This table holds distance to the site's neighbours and substitution energy of 11 point defects in crystals that contain antimony, each computed with PET-OMat-S+D3(BJ) using UPET.

| crystal | crystal structure | defect | mean distance to neighbours (Å) | substitution energy (eV) |
|---|---|---|---|---|
| Al4SbAs2P | Pm | Te-doped, cell of 32 atoms | 2.684 | -0.291 |
| Bi3SbTe6 | Cm | Zr-doped, cell of 30 atoms | 2.959 | -1.306 |
| BiSbSe2I2 | Pmn2_1 | As-doped, cell of 24 atoms | 2.759 | 1.122 |
| Na3Sb | Cmcm | Sn-doped, −1.2% biaxial strain in the (11-20) plane, cell of 32 atoms | 3.244 | 1.366 |
| Al2In2Sb3As | Pm | P-doped, cell of 32 atoms | 2.516 | -0.054 |
| BiSb3Te6 | Cm | Ti-doped, cell of 30 atoms | 2.843 | -1.087 |
| In3SbP2 | P3m1 | S-doped, cell of 24 atoms | 2.650 | -1.212 |
| BSb | zinc blende | C-doped, cell of 54 atoms | 2.259 | 1.885 |
| Al3SbAs2 | P3m1 | Te-doped, cell of 24 atoms | 2.713 | 0.588 |
| Sb2S3 | C2/m | Br-doped, cell of 30 atoms | 2.933 | -0.118 |
| Mg6BiSbAs2 | Fmm2 | Se-doped, cell of 50 atoms | 2.801 | -0.541 |

Sn-doped Na3Sb has the largest distance to the site's neighbours (3.244 Å), C-doped BSb the smallest (2.259 Å). Across these entries the distance to the site's neighbours and the substitution energy vary without a clear pattern between them. Defects are neutral, and their energies are for atoms exchanged with the pure elements.